Calculated with SCAN in VASP 6.6.1, the electron affinity, ionisation energy and band gap of 6 films with (110) faces that contain oxygen are collected in the table below. All calculations use structures previously relaxed with PBEsol.

| crystal | crystal structure | film | electron affinity (eV) | ionisation energy (eV) | band gap (eV) |
|---|---|---|---|---|---|
| SiGeO4(110) | I4_1md | 6.5 Å | 5.38 | 8.9 | 3.553 |
| HfTiO4(110) | I4_1md | 7.1 Å | 5.09 | 8.0 | 2.896 |
| SnO2(110) | rutile | 13.5 Å | 6.71 | 7.9 | 1.147 |
| MgWO4(110) | I4_1/amd | 9.5 Å | 3.30 | 7.6 | 4.326 |
| ZnBeO2(110) | I-42d | 9.0 Å | 3.39 | 6.6 | 3.237 |
| Na2ZnGeO4(110) | C222_1 | 10.9 Å | 2.58 | 5.8 | 3.178 |

Where the electron affinity is larger, the ionisation energy is usually higher too. The tendency fails for SnO2(110) and SiGeO4(110). Although SnO2(110) has the larger electron affinity, 6.71 eV against 5.38 eV, its ionisation energy of 7.9 eV is lower than the 8.9 eV of SiGeO4(110). The ionisation energy ranges from 5.8 eV for Na2ZnGeO4(110) to 8.9 eV for SiGeO4(110).